Results for crystals of four elements: minimum direct gaps

For this sheet I ran evGW@r2SCAN calculations in VASP on 12 crystals of four elements. The table gives the resulting minimum direct gaps. I took the crystal structures from earlier relaxations with PBEsol. The mean atomic mass is not a result of my calculations. It follows directly from the formula.

| crystal | mean atomic mass (u) | minimum direct gap (eV) |
|---|---|---|
| YAl2InN4 (P3m1) | 39.2 | 2.7 |
| LiInCd2Se4 (I-42m) | 82.8 | 2.5 |
| Mg2ZnPbTe4 (Cm) | 103.9 | 2.4 |
| Mg2ZnHgTe4 (Cm) | 103.1 | 2.3 |
| Mg2ZnCdTe4 (Cm) | 92.1 | 3.0 |
| LiIn3Sb2Te2 (P-4m2) | 106.3 | 1.1 |
| AlGaAsP (Pmm2) | 50.7 | 2.4 |
| Ca2ZrSnO6 (Pmm2) | 38.6 | 5.8 |
| Al3In2As4P (Imm2) | 64.1 | 2.0 |
| Zn3Be2Se4S (I-4m2) | 56.2 | 3.6 |
| Mg3Be2Se4S (I-4m2) | 43.9 | 4.7 |
| InCd2AgSe4 (I-42m) | 95.4 | 1.0 |

Among these crystals, the minimum direct gap of Ca2ZrSnO6 is largest, at 5.8 eV, while that of InCd2AgSe4 is smallest, at 1.0 eV. The mean atomic mass and the minimum direct gap tend to move in opposite directions: where the mean atomic mass is higher, the minimum direct gap is mostly smaller.

I note an exception in Mg2ZnCdTe4 and AlGaAsP: Mg2ZnCdTe4 has the higher mean atomic mass (92.1 u, against 50.7 u for AlGaAsP), while its minimum direct gap of 3.0 eV is larger than the 2.4 eV of AlGaAsP. The mean minimum direct gap is 1.9 eV among the 5 crystals that contain indium and 3.5 eV among the others. The mean atomic mass is nearly the same for YAl2InN4 and Ca2ZrSnO6 (39.2 u and 38.6 u), yet their minimum direct gaps differ clearly: 2.7 eV and 5.8 eV.